## Computed shear modulus and volume per atom for a set of crystals that contain oxygen

The table below lists the shear modulus and volume per atom of 11 crystals that contain oxygen, calculated with SevenNet-l3i5 in SevenNet.

| crystal | structure | shear modulus (GPa) | volume per atom (Å³) |
|---|---|---|---|
| VAl3O6 | R-3 | 104 | 9.2 |
| Ba2RuSnO6 | Fm-3m | 70 | 14.2 |
| MnSnO3 | R3c | 60 | 12.3 |
| Sc2SiSnO7 | Cm | 48 | 13.3 |
| Ti2FeNiO6 | R3 | 41 | 10.6 |
| TiBiO3 | R3m | 39 | 13.2 |
| NaSbO2 | R-3m | 35 | 14.5 |
| La2SeSO2 | Cmc2_1 | 34 | 20.3 |
| ScAgO2 | R-3m | 33 | 14.2 |
| Mg3SnO | Pm-3m | 31 | 16.1 |
| MnZnTeO | P3m1 | 14 | 21.1 |

Crystals with a higher shear modulus tend to have a smaller volume per atom. Not all crystals follow this pattern. The shear modulus is higher for Ba2RuSnO6 (70 GPa) than for Ti2FeNiO6 (41 GPa), whereas the volume per atom of Ba2RuSnO6 (14.2 Å³) is larger than that of Ti2FeNiO6 (10.6 Å³).